The formation energy, maximum atomic spin moment and mean nearest-neighbour distance of crystals of four elements

We calculated the formation energy, maximum atomic spin moment and mean nearest-neighbour distance of 11 crystals of four elements with PBEsol in the unnamed plane-wave code. The table reports the results.

| crystal | formation energy (eV/atom) | max. spin moment of an atom (μB) | mean nearest-neighbour distance (Å) |
|---|---|---|---|
| HfTi2MoO8 (Cmm2) | -2.8570 | 0.807 | 1.9721 |
| MgCd3Cu2O6 (P31m) | -0.9944 | 0.576 | 2.0042 |
| La2MnZnO6 (R-3) | -2.6609 | 2.487 | 2.0065 |
| MgCd2CoO4 (Cm) | -1.2685 | 2.223 | 2.0180 |
| Mn3FeCo4B4 (Amm2) | -0.3743 | 1.396 | 2.1026 |
| Sr3ZrRhO7 (I4mm) | -2.5544 | 0.569 | 2.1317 |
| Mn3In2Re3C2 (P4mm) | 0.2206 | 1.962 | 2.1389 |
| TaNb2Co7Mo3 (R3m) | -0.1624 | 0.127 | 2.4670 |
| CoNiCu4Ag2 (P4/mmm) | 0.2196 | 1.452 | 2.5801 |
| MnPb3Te2Se2 (Pm) | -0.2998 | 4.148 | 2.8217 |
| FePdSn2Pb2 (C2) | -0.0455 | 2.219 | 2.8268 |

- On the whole, the crystals with the higher formation energy are also those with the larger mean nearest-neighbour distance.
- The tendency does not hold for Mn3In2Re3C2 and MnPb3Te2Se2. Although the formation energy is higher for Mn3In2Re3C2, at 0.2206 eV/atom compared with -0.2998 eV/atom, its mean nearest-neighbour distance of 2.1389 Å is smaller than the 2.8217 Å of MnPb3Te2Se2.
- With a formation energy of 0.2206 eV/atom, Mn3In2Re3C2 is close to CoNiCu4Ag2 at 0.2196 eV/atom. Its mean nearest-neighbour distance of 2.1389 Å, however, lies well apart from the 2.5801 Å of CoNiCu4Ag2.